**Width of the top valence band and density across crystals of three elements**

Let's look at 10 crystals of three elements. We use the unnamed code with PBE to calculate their width of the top valence band and density, and the table sums them up.

```
crystal          structure  top valence band width (eV)  density (g/cm³)
AlBN2         chalcopyrite                          1.0              3.4
BaTiO3                Amm2                          1.2              5.8
BaZrO3    cubic perovskite                          0.9              6.1
CsHS                  I4/m                          0.4              3.4
SrTiO3    cubic perovskite                          1.0              5.0
KTaO3     cubic perovskite                          1.1              6.8
Cs3AuS               Pm-3m                          1.1              3.5
CdGa2Se4               I-4                          0.7              5.0
CsPbBr3   cubic perovskite                          1.7              4.5
CsPbCl3   cubic perovskite                          2.0              3.9
```

Width of the top valence band goes up and down with no clear relation to density in these crystals. The width of the top valence band runs from 0.4 eV for CsHS up to 2.0 eV for CsPbCl3. With PBE, volumes tend to come out a little too large, which makes the densities a little too low.